**Calculated volume per atom, net spin moment per atom and formation energy of crystals of space group Imm2**

Here we look at 13 crystals of space group Imm2. Their volume per atom, net spin moment per atom and formation energy, as listed below, are results of calculations with PBE+U, performed in VASP. The mean atomic mass is included for comparison. It is fixed by the formula and is not a computed result.

```
crystal       volume per atom (Å³)  mean atomic mass (u)  net moment per atom (μB)  formation energy (eV/atom)
CsMnAlO4                      18.7                    40                      0.43                       -2.33
SrMnGa4O8                     13.4                    39                      0.36                       -2.36
Ca3EuBi16                     32.2                   181                      0.35                       -0.28
Mn2Sn4Sb2O13                  13.3                    49                      0.29                       -1.75
Ta2VFeO8                      11.5                    50                      0.25                       -2.86
CrCo4SnO8                     11.2                    38                      0.14                       -1.57
Ca8MnGe2O14                   14.6                    30                      0.12                       -2.95
Cs2Ni2As2O7                   20.3                    50                      0.00                       -1.47
RbTiFeO4                      19.8                    36                      0.00                       -2.57
VNiBi2O8                      12.6                    55                      0.00                       -1.57
Rb2Co2As2O7                   19.6                    42                      0.00                       -1.64
SrCaCo4O8                     13.7                    35                      0.00                       -1.87
BaSrCo4O8                     15.0                    42                      0.00                       -1.86
```

If we separate the 4 crystals that contain manganese from the rest, we find an average net spin moment per atom of 0.30 μB for this group and 0.08 μB for the remaining crystals. In this table, volume per atom and net spin moment per atom show no clear relation to each other.